### Notes on distance to the site's neighbours and maximum atomic spin moment in point defects in crystals that contain silicon

Table of distance to the site's neighbours and maximum atomic spin moment, calculated with PBEsol in VASP 6.6.1, covering 13 point defects in crystals that contain silicon.

| crystal | crystal structure | defect | mean distance to neighbours (Å) | max. spin moment of an atom (μB) |
|---|---|---|---|---|
| CoNiSi | half-Heusler | Bi-doped, cell of 24 atoms | 2.46 | 1.2 |
| FeSi | P2_13 | As-doped, cell of 32 atoms | 2.57 | 0.1 |
| SiO2 | C222_1 | 12.5% As | 2.34 | 0.4 |
| Si5SnN8 | Pm | Se-doped, cell of 28 atoms | 2.32 | 0.3 |
| Co3RuSi4 | R3 | 6.25% Al | 2.60 | 0.3 |
| W3MoSi8 | Cmmm | Fe-doped, cell of 36 atoms | 2.57 | 1.4 |
| Si2N2O | Cmc2_1 | 16.7% P | 2.19 | 0.3 |
| Mg4TiSiO8 | P3m1 | 12.5% F | 2.01 | 0.8 |
| TiSiC2 | P3m1 | As-doped, cell of 36 atoms | 2.44 | 0.1 |
| HfSiO4 | F-43m | Al-doped, cell of 24 atoms | 1.75 | 0.1 |
| Si3N4 | P31c | C-doped, cell of 28 atoms | 1.81 | 0.4 |
| Si | diamond | F-doped, cell of 32 atoms | 2.49 | 0.2 |
| SiGe2SnO8 | C2 | Sb-doped, cell of 24 atoms | 1.99 | 0.2 |

The maximum atomic spin moment does not follow the distance to the site's neighbours in any obvious way across these crystals. Split by whether they contain oxygen: 5 crystals do, with a mean distance to the site's neighbours of 2.06 Å, and the rest average 2.41 Å.

For Bi-doped CoNiSi and F-doped Si the distance to the site's neighbours is almost equal (2.46 Å, 2.49 Å), while the maximum atomic spin moment is 1.2 μB for the first and 0.2 μB for the second. Of all entries, Co3RuSi4 with 6.25% Al shows the largest distance to the site's neighbours (2.60 Å) and Al-doped HfSiO4 the smallest (1.75 Å).